Table 1 gives calculated values of mean nearest-neighbour distance and layer spacing for 6 sheets that contain mercury. The calculations used rev-vdW-DF2 and were run in VASP 6.6.1.

| crystal | form | mean nearest-neighbour distance (Å) | layer spacing (Å) |
|---|---|---|---|
| HgPbTe2 | parallel, Te over a hollow | 2.91 | 8.4359 |
| HgPbSe2 | 2 layers | 2.73 | 8.0733 |
| HgSnSe2 | 2 layers | 2.70 | 7.9040 |
| HgSnS2 | 3 layers | 2.61 | 7.7046 |
| Hg2MoO4 | 2 layers | 1.92 | 5.9325 |
| Hg4TeSO8 | 2 layers | 1.82 | 4.6887 |

Ordered by layer spacing, the crystals stand in the same sequence as when ordered by mean nearest-neighbour distance. There is no exception. The layer spacing ranges from 4.6887 Å for Hg4TeSO8 to 8.4359 Å for HgPbTe2.